**Minimum optical phonon frequency, refractive index and minimum direct gap of crystals of three elements**

Each of the 11 crystals of three elements in this table has its minimum optical phonon frequency, refractive index and minimum direct gap from a PBEsol calculation run in VASP 6.6.1.

```
crystal  structure  min. optical phonon at Γ (cm⁻¹)  long-wavelength refractive index  minimum direct gap (eV)
HfTiO4      P4/mmm                             -306                             2.773                      1.4
GeSnO3        Amm2                             -219                             2.330                      2.5
HfSn3O8      I-42m                             -117                             2.291                      1.9
CsYO2     P6_3/mmc                              -78                             2.003                      3.0
ScTaO4        Cmmm                               47                             2.314                      2.5
HfSi5N8        I-4                               49                             2.305                      3.4
ZnCN2        I-42d                               55                             1.917                      3.9
Mg2SnO4      I-42d                               82                             1.858                      2.1
Li2TiO3       C2/c                               87                             2.304                      2.5
NbAlO4        Pbcn                               96                             2.350                      2.8
AlGa2N3      I-4m2                              172                             2.325                      2.4
```

- Across the table, refractive indices run from 1.858 for Mg2SnO4 to 2.773 for HfTiO4.
- Set against each other, the minimum direct gaps and refractive indices of these crystals scatter without a clear pattern.
- A mean refractive index of 2.456 for the 3 crystals that contain hafnium stands against 2.175 for all the others.

In the table, negative phonon frequencies stand for imaginary ones. An imaginary frequency means the structure is not stable in this form.